### A look at the volume per atom, formation energy and density of crystals of four elements

Using UPET and PET-OMat-S+D3(BJ), I worked out the volume per atom, formation energy and density of 9 crystals of four elements. The results are gathered in the table. I include the mean atomic mass for reference. It depends only on the formula.

```
crystal      structure  volume per atom (Å³)  formation energy (eV/atom)  mean atomic mass (u)  density (g/cm³)
Bi6Te4Se3S2         Cm                  30.1                     −0.3299                 137.7            7.603
LuCuPI            P3m1                  25.1                     −0.6511                  99.1            6.558
AlTlAsP           P3m1                  24.9                     −0.0694                  84.3            5.617
BeCdTeSe          Pmm2                  24.8                     −0.4148                  82.0            5.484
Cs2Ca2Br5Cl     I4/mmm                  35.9                     −2.3200                  78.1            3.616
Y2Ni2SiTe          R3m                  19.3                     −0.8319                  75.1            6.464
Al3In3As2P4         Cm                  23.6                     −0.3336                  58.3            4.102
Al4SbAsP2           Pm                  22.9                     −0.3505                  45.8            3.320
AlInBN3           P2_1                   9.9                     −0.8063                  32.4            5.429
```

The densities range from 3.320 g/cm³ for Al4SbAsP2 up to 7.603 g/cm³ for Bi6Te4Se3S2. Crystals with a higher density mostly turn out to have a higher mean atomic mass as well. Y2Ni2SiTe and BeCdTeSe break the pattern. With 6.464 g/cm³, Y2Ni2SiTe has the higher density (against 5.484 g/cm³ for BeCdTeSe), while its mean atomic mass of 75.1 u is lower than the 82.0 u of BeCdTeSe. Although the atoms of BeCdTeSe are heavier than those of Y2Ni2SiTe, it ends up less dense. Each atom in BeCdTeSe occupies 24.8 Å³, while in Y2Ni2SiTe it occupies 19.3 Å³, and with density defined as mean atomic mass over volume per atom, this difference in volume decides the matter. The 3 crystals that contain tellurium have a mean density of 6.517 g/cm³, the others one of 4.774 g/cm³. BeCdTeSe and AlInBN3 have almost the same density, 5.484 g/cm³ and 5.429 g/cm³, but clearly different mean atomic masses: 82.0 u and 32.4 u.